# Table of formation energy and lattice parameter a for crystals of space group P4/mmm that contain sulfur

Listed here are 12 crystals of space group P4/mmm that contain sulfur with their formation energy and lattice parameter a. These are calculated values, obtained with PBEsol in GPAW, not measurements. Not all crystals in this list are known to be makeable, and calculations like these cannot settle that. Some exist only on paper.

| crystal | formation energy (eV/atom) | a (Å) |
|---|---|---|
| Na2Mg3P2S | −0.5809 | 3.85 |
| ZrTi2PbS6 | −0.8656 | 4.41 |
| CdSnS2 | −0.4902 | 3.93 |
| Ba2ZrSnS6 | −1.4387 | 5.00 |
| Ca2SO | −2.3420 | 3.74 |
| HfSnSO2 | −1.9227 | 4.08 |
| Sr2SO | −2.2566 | 3.99 |
| Ge2Pb2TeSe2S | −0.2364 | 4.20 |
| HgSnS2 | −0.3084 | 3.95 |
| MgZnS2 | −1.0183 | 3.61 |
| Sn2TeS | −0.2821 | 4.27 |
| BaHf2W2S6 | −1.1107 | 4.82 |

Among these crystals the formation energy is highest for Ge2Pb2TeSe2S and lowest for Ca2SO, with values of −0.2364 eV/atom and −2.3420 eV/atom. The lattice parameter a does not follow the formation energy in any clear way across the crystals listed. For the 3 crystals that contain oxygen, the mean formation energy comes to −2.1738 eV/atom. The remaining crystals give a mean of −0.7035 eV/atom.